# Calculated mean nearest-neighbour distance and density for crystals that contain indium

The table lists mean nearest-neighbour distance and density for 19 crystals that contain indium, calculated at the PBE+D3(BJ) level with CP2K 2026.2. The mean atomic mass is not a calculated result but follows from the formula.

| crystal | structure | mean nearest-neighbour distance (Å) | density (g/cm³) | mean atomic mass (u) |
|---|---|---|---|---|
| AlInAsP | Pmm2 | 2.45 | 4.3 | 61.9 |
| GaIn3P4 | P-43m | 2.46 | 4.6 | 67.3 |
| GaInSeS | P-6m2 | 2.52 | 4.8 | 73.9 |
| In5AsP3N | Cm | 2.42 | 5.2 | 75.6 |
| GaInSe2 | P6_3mc | 2.58 | 5.2 | 85.6 |
| In6TeSe3S2 | Cm | 2.63 | 5.2 | 93.1 |
| AlGa2In9As12 | Cm | 2.58 | 5.3 | 87.5 |
| In4SbAs2P | I-4 | 2.64 | 5.3 | 95.2 |
| LiIn2CuTe4 | I-4 | 2.66 | 5.4 | 101.3 |
| In2BAs3 | P3m1 | 2.37 | 5.5 | 77.5 |
| Ga2InSb3 | I-4m2 | 2.71 | 5.5 | 103.3 |
| InSb | wurtzite | 2.84 | 5.6 | 118.3 |
| GaIn3Te4 | P3m1 | 2.76 | 5.6 | 115.6 |
| AlInBiAs | Pmm2 | 2.62 | 5.9 | 106.4 |
| InBAsN | R3m | 1.84 | 5.9 | 53.6 |
| InCuTe2 | I-42d | 2.64 | 5.9 | 108.4 |
| GaIn2AsN2 | P3m1 | 2.22 | 6.2 | 67.0 |
| InSb | P4/nmm | 3.03 | 7.0 | 118.3 |
| InAg3 | Cu3Au type | 2.94 | 10.1 | 109.6 |

As a rule, though not strictly, mean atomic masses and mean nearest-neighbour distances rise together in this table. The tendency does not hold for In2BAs3 and GaIn3P4. With a higher mean atomic mass (77.5 u against 67.3 u), In2BAs3 still has a smaller mean nearest-neighbour distance (2.37 Å against 2.46 Å). InSb (P4/nmm) has the largest mean nearest-neighbour distance in the table (3.03 Å), and InBAsN has the smallest mean nearest-neighbour distance (1.84 Å).